The maximum atomic spin moment and gap between filled and empty levels of point defects in crystals that contain silicon from calculation

Every value in the table below is a calculated one: VASP 6.6.1 was used with PBEsol0 to obtain the maximum atomic spin moment and gap between filled and empty levels of 11 point defects in crystals that contain silicon. Before these calculations, the structures had been relaxed with another method, PBEsol.

| crystal | crystal structure | defect | max. spin moment of an atom (μB) | gap between filled and empty levels (eV) |
|---|---|---|---|---|
| SiGe | P-3m1 | Ge vacancy (next to 1 Ge and 3 Si), −1.2% biaxial strain in the (0001) plane, cell of 31 atoms | 0.000 | 0.0 |
| ScInSi2O7 | C2 | N-doped, cell of 33 atoms | 0.561 | 3.4 |
| Si3Ge3N8 | P-6 | 8.33% Al | 0.334 | 1.1 |
| ZnSiN2 | R3m | N vacancy (next to 3 Si and 1 Zn), −1.2% biaxial strain in the (0001) plane, cell of 27 atoms | 0.096 | 0.0 |
| Zr3Si3N8 | R3 | 6.25% S | 0.155 | 0.0 |
| Si2GeN4 | Cc | N interstitial, cell of 29 atoms | 0.329 | 2.9 |
| Si3N4 | P31c | close pair of C dopants, cell of 28 atoms | 0.430 | 2.8 |
| Si2GeO6 | C2 | In-doped, cell of 36 atoms | 0.175 | 0.0 |
| Ti3SiO8 | P-4m2 | As-doped, cell of 24 atoms | 0.382 | 2.1 |
| TiSi2O6 | C2 | Nb-doped, cell of 36 atoms | 0.730 | 2.3 |
| MgZnSi2N4 | Pc | C-doped, cell of 32 atoms | 0.350 | 2.7 |

- A larger gap between filled and empty levels and a larger maximum atomic spin moment tend to go together in these crystals, even if not every crystal fits the pattern.
- Look at the N interstitial in Si2GeN4 and As-doped Ti3SiO8 to see that the rule is not strict: the N interstitial in Si2GeN4 has a larger gap between filled and empty levels (2.9 eV against 2.1 eV), but a smaller maximum atomic spin moment (0.329 μB against 0.382 μB).
- Comparing Si3N4 (close pair of C dopants) with Nb-doped TiSi2O6 gives another counterexample. The gap between filled and empty levels of Si3N4 (close pair of C dopants), at 2.8 eV, is larger than the 2.3 eV of Nb-doped TiSi2O6, whereas its maximum atomic spin moment, at 0.430 μB, is smaller than the 0.730 μB found for Nb-doped TiSi2O6.